**Computed formation energy and mean nearest-neighbour distance for crystals of space group R3m**

The table lists the formation energy and mean nearest-neighbour distance of 9 crystals of space group R3m, calculated with PET-OMat-S in UPET. Unlike the other columns, the mean atomic mass is determined by the formula alone and was not calculated.

```
crystal	mean atomic mass (u)	formation energy (eV/atom)	mean nearest-neighbour distance (Å)
Tl3AsSe3	132	-0.32	2.7584
HgCdSe2	118	-0.41	2.6969
Ga3In2Sb4P	96	-0.10	2.6469
Al3In2Sb5	92	-0.12	2.7285
Al4Ga3As7	60	-0.42	2.4850
Si3GeSn	55	0.11	2.4317
NbRuCN	55	-0.22	2.0902
AgBS2	46	0.03	2.0143
ZrSi4C5	26	-0.11	1.9257
```

The mean nearest-neighbour distance ranges from 1.9257 Å for ZrSi4C5 to 2.7584 Å for Tl3AsSe3. Mean atomic mass and mean nearest-neighbour distance are positively correlated in this set: crystals whose mean atomic mass is higher mostly have a larger mean nearest-neighbour distance. HgCdSe2 and Al3In2Sb5 run counter to this tendency. With 118 u, HgCdSe2 has a higher mean atomic mass than Al3In2Sb5 with 92 u, but a smaller mean nearest-neighbour distance: 2.6969 Å compared with 2.7285 Å.